# Formation energy, band gap and volume per atom in a set of crystals that contain bismuth

The table below lists formation energy, band gap and volume per atom for 9 crystals that contain bismuth, calculated with rMS-RPBEl in VASP 6.6.1.

```
crystal    structure  formation energy (eV/atom)  band gap (eV)  volume per atom (Å³)
Ga3InBBi5        R3m                      0.2646           0.00                31.584
YBi        CsCl type                     -0.7070           0.00                29.396
Sn3Bi          I-42d                      0.0218           0.00                28.965
Bi4TeSeO4       Cmmm                     -0.7405           0.16                19.768
BaBiO3           R-3                     -1.6713           0.00                17.122
Ba2BiSbO6        R-3                     -1.9038           1.82                16.172
Ba2BiAsO6      Fm-3m                     -1.7957           1.41                14.956
MgBi2O6         C2/m                     -0.9136           0.26                14.481
Ba2BiPO6       Fm-3m                     -1.9609           2.60                13.899
```

Ga3InBBi5 has the highest formation energy here, at 0.2646 eV/atom, and Ba2BiPO6 the lowest, at -1.9609 eV/atom. In most pairs of crystals, the one with the higher formation energy also has the larger volume per atom. Compare MgBi2O6 and Ba2BiSbO6: formation energy -0.9136 eV/atom and -1.9038 eV/atom, volume per atom 14.481 Å³ and 16.172 Å³. Here the crystal with the higher formation energy has the smaller volume per atom, against the trend. Taking the 4 crystals that contain barium separately, their mean formation energy comes to -1.8329 eV/atom, while the others average -0.4149 eV/atom.